### Formation energy and volume per atom across crystals of space group Fmm2

VASP calculations with PBE give the formation energy and volume per atom of the 10 crystals of space group Fmm2 listed here. Mean atomic masses derive from the chemical formulas, not from the calculations.

| crystal | formation energy (eV/atom) | volume per atom (Å³) | mean atomic mass (u) |
|---|---|---|---|
| Si3Pb | 0.35 | 26.4 | 72.86 |
| Cr10In2Ge3Sn | 0.27 | 15.2 | 67.89 |
| Si3C | 0.24 | 15.6 | 24.07 |
| Si3Sn | 0.19 | 25.2 | 50.74 |
| HfW5Si9 | -0.21 | 14.4 | 90.03 |
| Ni8BiSbAs6 | -0.23 | 15.6 | 78.11 |
| Ba7Al2Fe2Si9 | -0.34 | 27.4 | 68.99 |
| Er10Ga5Co | -0.44 | 24.5 | 130.01 |
| Cs2Ag2I3Cl3 | -0.98 | 37.7 | 96.86 |
| Ba6Sr6Pb4SO3 | -1.29 | 33.6 | 112.93 |

Formation energy and mean atomic mass tend to move in opposite directions across the table. Si3Pb and Si3Sn run against this trend. The formation energy of Si3Pb is higher (0.35 eV/atom against 0.19 eV/atom), but its mean atomic mass is higher (72.86 u against 50.74 u). Si3Pb has the highest formation energy (0.35 eV/atom), Ba6Sr6Pb4SO3 the lowest (-1.29 eV/atom).